# Calculated band gaps of crystals that contain tin

The following entries cover 7 crystals that contain tin. Their band gaps are calculated values, obtained with r2SCAN+D3(BJ) in GPAW 26.7.0. Structural relaxation had been carried out earlier with PBE+D3(BJ). The column of mean atomic mass is fixed by the formula of each crystal and is not a computed result.

```
crystal         band gap (eV)  mean atomic mass (u)
SnTeS (P3m1)            0.000                  92.8
GeSnAs2 (P3m1)          0.159                  85.3
CdSnS2 (R3m)            0.649                  73.8
Sn2SeS3 (P3m1)          0.907                  68.8
SnSeS (P2_1/m)          0.920                  76.6
SnSeS (P2/m)            1.015                  76.6
Sn3SeS5 (P3m1)          1.081                  66.2
```

The band gap ranges from 0.000 eV for SnTeS to 1.081 eV for Sn3SeS5. A larger band gap generally goes with a lower mean atomic mass in this table, with some exceptions. Compared with Sn2SeS3, SnSeS (P2/m) has the larger band gap (1.015 eV against 0.907 eV) and yet the higher mean atomic mass (76.6 u against 68.8 u). The 4 crystals that contain selenium have a mean band gap of 0.981 eV, against 0.269 eV for the others.